We calculate the elastic constant C13 and elastic constant C11 of 18 crystals that contain ruthenium with MACE-MPA-0, using MACE 0.3.16, and collect the results in the table below.

```
crystal      structure  C13 (GPa)  C11 (GPa)
NiRu2Si2Ge      P4/mmm      177.8      367.6
NbRu2PbO6       P4/mmm      155.4      319.4
NbAlRu2         P4/mmm      179.2      428.3
TaCo3Ru3Mo        P4mm      200.3      352.7
ZrRuMo4N6         P3m1      226.3      450.8
Ru2P3         P6_3/mmc       88.8      138.1
RuWN2           P4/mmm      283.1      203.5
RuMo2Si6         P-3m1       99.1      156.0
TiCuRuW           P4mm      157.4      279.6
TiRu6Mo          P-6m2      184.9      416.2
Ta2NbRu3        P4/mmm      169.2      295.0
Co2NiRuSi8      P4/mmm      166.1      243.7
Co2Ni2Pt3Ru       P4mm      179.4      406.6
Cu2AgRu          I-4m2      118.8      142.7
HfRuN             P3m1      112.0      192.0
NiRu2SiGe2        P3m1      176.3      241.8
TaRuGe          P4/nmm      141.7      132.2
TiNi3Ru3Mo        P4mm      184.2      303.2
```

Of all entries, ZrRuMo4N6 shows the highest elastic constant C11 (450.8 GPa) and TaRuGe the lowest (132.2 GPa). Sort the table by elastic constant C13, and the elastic constant C11 mostly increases along with it. RuWN2 does not fit this tendency: its elastic constant C13 is higher than that of NiRu2Si2Ge (283.1 GPa against 177.8 GPa), yet its elastic constant C11 is lower, 203.5 GPa against 367.6 GPa. The elastic constant C13 is 179.2 GPa for NbAlRu2 and 176.3 GPa for NiRu2SiGe2, almost equal. The elastic constant C11, however, is 428.3 GPa for NbAlRu2 and 241.8 GPa for NiRu2SiGe2.